# Results for films with (100) faces that contain oxygen: electron affinity, band gap and ionisation energy

This table summarises the electron affinity, band gap and ionisation energy of 6 films with (100) faces that contain oxygen. Each value comes from a PBEsol calculation run in VASP. Before these calculations, all structures had been relaxed with r2SCAN.

| crystal | crystal structure | film | electron affinity (eV) | band gap (eV) | ionisation energy (eV) |
|---|---|---|---|---|---|
| Ca4P2O(100) | I4/mmm | 11.3 Å | 2.725 | 0.20 | 2.928 |
| Sr2MgWO6(100) | I4/m | 11.0 Å | 3.607 | 1.84 | 5.443 |
| BaZrO3(100) | I4/mcm | 11.9 Å | 2.467 | 3.51 | 5.982 |
| HfSnO4(100) | Cmmm | 10.1 Å | 6.127 | 1.16 | 7.289 |
| HfGeO4(100) | Cmmm | 9.7 Å | 6.930 | 0.75 | 7.684 |
| SiGeO4(100) | Cmmm | 6.1 Å | 4.852 | 3.35 | 8.198 |

There is a broad tendency for a larger electron affinity to go with a higher ionisation energy. For Ca4P2O(100) and BaZrO3(100) the pattern is reversed: Ca4P2O(100) has the larger electron affinity (2.725 eV vs 2.467 eV) but the lower ionisation energy (2.928 eV vs 5.982 eV). The highest ionisation energy in the table belongs to SiGeO4(100), at 8.198 eV, and the lowest to Ca4P2O(100), at 2.928 eV.